Below are 8 point defects in crystals that contain aluminium. For each, the table gives maximum atomic spin moment and gap between filled and empty levels as calculated with HSEsol in the unnamed code. Geometries were not relaxed here. They were taken from a relaxation with PBEsol.

```json
[
  {"crystal": "AlGa2P3", "crystal structure": "P3m1", "defect": "Pb-doped, cell of 36 atoms", "max. spin moment of an atom (μB)": 0.10, "gap between filled and empty levels (eV)": 0.000},
  {"crystal": "LuAlGa2O6", "crystal structure": "R3", "defect": "Zn-doped, cell of 40 atoms", "max. spin moment of an atom (μB)": 0.13, "gap between filled and empty levels (eV)": 0.000},
  {"crystal": "AlN", "crystal structure": "wurtzite", "defect": "Ge-doped, +2.4% biaxial strain in the (0001) plane, cell of 72 atoms", "max. spin moment of an atom (μB)": 0.15, "gap between filled and empty levels (eV)": 0.425},
  {"crystal": "AlGaO3", "crystal structure": "R32", "defect": "Hg-doped, cell of 40 atoms", "max. spin moment of an atom (μB)": 0.19, "gap between filled and empty levels (eV)": 0.000},
  {"crystal": "GaAlN2", "crystal structure": "Cm", "defect": "Cd-doped, cell of 36 atoms", "max. spin moment of an atom (μB)": 0.24, "gap between filled and empty levels (eV)": 0.000},
  {"crystal": "Sc3AlO6", "crystal structure": "R3", "defect": "F interstitial, cell of 41 atoms", "max. spin moment of an atom (μB)": 0.33, "gap between filled and empty levels (eV)": 0.361},
  {"crystal": "LiAlO2", "crystal structure": "R-3m", "defect": "Al vacancy, cell of 63 atoms", "max. spin moment of an atom (μB)": 0.39, "gap between filled and empty levels (eV)": 0.491},
  {"crystal": "ScAl3Ga2N6", "crystal structure": "Cm", "defect": "Al vacancy (site 1 of 3), cell of 35 atoms", "max. spin moment of an atom (μB)": 0.59, "gap between filled and empty levels (eV)": 0.758}
]
```

The mean gap between filled and empty levels is 0.152 eV over the 5 crystals that contain gallium. Over the others it is 0.426 eV. Gap between filled and empty levels and maximum atomic spin moment tend to rise together. Where the gap between filled and empty levels is larger, the maximum atomic spin moment is mostly larger. An example that breaks the trend is Ge-doped AlN, whose gap between filled and empty levels of 0.425 eV is larger than the 0.000 eV of Cd-doped GaAlN2, but whose maximum atomic spin moment of 0.15 μB is smaller than the 0.24 μB of Cd-doped GaAlN2.